Calculated mean nearest-neighbour distance and density of crystals of space group P-4m2

For 9 crystals of space group P-4m2, we calculated the mean nearest-neighbour distance and density with PBEsol, using Quantum ESPRESSO, and the results are collected in the table below. The column for mean atomic mass is derived from each formula and does not depend on the calculations.

```
crystal      mean nearest-neighbour distance (Å)  density (g/cm³)  mean atomic mass (u)
NbW7                                      2.5961            17.74                172.47
FeNi3Pt4                                  2.5665            16.18                126.53
In3CuAs2Se2                               2.5415             5.69                 89.47
Nb2Fe2SbAs                                2.4896             8.54                 82.36
Zn4Se3S                                   2.3970             5.13                 66.31
RbYCdN2                                   2.4662             4.57                 62.96
Ga6AsP5                                   2.3642             4.38                 54.01
ZnSiP2                                    2.2886             3.46                 38.85
NbAlO4                                    1.9011             5.23                 30.65
```

Among these crystals, NbW7 has the largest mean nearest-neighbour distance at 2.5961 Å, while NbAlO4 has the smallest at 1.9011 Å. There is a broad tendency for the mean nearest-neighbour distance to be larger in crystals whose mean atomic mass is higher. An exception is Zn4Se3S: its mean atomic mass is higher than that of RbYCdN2 (66.31 u against 62.96 u), yet its mean nearest-neighbour distance is smaller (2.3970 Å against 2.4662 Å).